The table below lists the surface energy and mean nearest-neighbour distance of 11 films with (11-20) faces that contain oxygen, all calculated with PET-OMat-S in UPET.

| crystal | crystal structure | film | surface energy (J/m²) | mean nearest-neighbour distance (Å) |
|---|---|---|---|---|
| WO3(11-20) | P6/mmm | 4.9 Å | 1.851 | 1.85 |
| Mg3ZnO4(11-20) | R-3m | 6.0 Å | 1.861 | 2.01 |
| LiNbO2(11-20) | P6_3/mmc | 5.8 Å | 1.865 | 1.97 |
| ZnCdO2(11-20) | R3m | 6.9 Å | 0.639 | 1.99 |
| InCuO2(11-20) | P3m1 | 6.9 Å | 0.502 | 1.98 |
| KBrO3(11-20) | R3m | 12.1 Å | 0.097 | 1.91 |
| InAgO2(11-20) | R-3m | 9.8 Å | 0.804 | 2.10 |
| RbLaO2(11-20) | R-3m | 3.8 Å | 0.521 | 2.33 |
| HfZnO3(11-20) | R3c | 10.6 Å | 1.254 | 1.98 |
| SrSb2O6(11-20) | P-31m | 10.7 Å | 1.136 | 2.04 |
| Y2ScAlO6(11-20) | P-6m2 | 5.3 Å | 1.148 | 1.98 |

Sorting by mean nearest-neighbour distance does not bring the surface energy into any recognisable order here. The highest surface energy in the table belongs to LiNbO2(11-20) (1.865 J/m²), and the lowest to KBrO3(11-20) (0.097 J/m²).